### The density of states near the Fermi level and defect formation energy of point defects in crystals that contain gold

Here are 11 point defects in crystals that contain gold, each with its density of states near the Fermi level and defect formation energy. None of these numbers is measured. They come from r2SCAN calculations that I ran in VASP 6.6.1.

| crystal | crystal structure | defect | DOS within 0.4 eV of the Fermi level (states/eV per atom) | defect formation energy (eV) |
|---|---|---|---|---|
| ThAl2Au2 | P4/nmm | Au-on-Th antisite, cell of 30 atoms | 0.4 | 3.960 |
| AuO | C2/c | O vacancy, cell of 31 atoms | 0.2 | 1.739 |
| Mg2Au3 | P-3m1 | Au-on-Mg antisite, cell of 30 atoms | 0.3 | 1.659 |
| YAuSn | P6_3mc | Au vacancy, cell of 35 atoms | 0.2 | 1.564 |
| K2AuBr4 | P4/mmm | Br vacancy, cell of 27 atoms | 0.3 | 1.176 |
| Al2Au | antifluorite | Al vacancy, cell of 23 atoms | 0.3 | 1.098 |
| Ag2AuSn | P4/mmm | Sn-on-Au antisite, cell of 32 atoms | 0.3 | 0.787 |
| BaAu5 | P6/mmm | Au vacancy (6-fold site), cell of 35 atoms | 0.4 | 0.607 |
| AgAu7 | Fm-3m | Au vacancy (next to 2 Ag and 10 Au), cell of 31 atoms | 0.3 | 0.487 |
| Cu3Au | Cu3Au type | Cu-on-Au antisite, cell of 32 atoms | 0.3 | 0.167 |
| BaAu2 | P6/mmm | Au vacancy, cell of 35 atoms | 0.3 | −0.294 |

If I sort the table by defect formation energy, the Au-on-Th antisite in ThAl2Au2 comes out on top at 3.960 eV and the Au vacancy in BaAu2 at the bottom at −0.294 eV. I looked for a link between the density of states near the Fermi level and the defect formation energy in these crystals and did not find a clear one.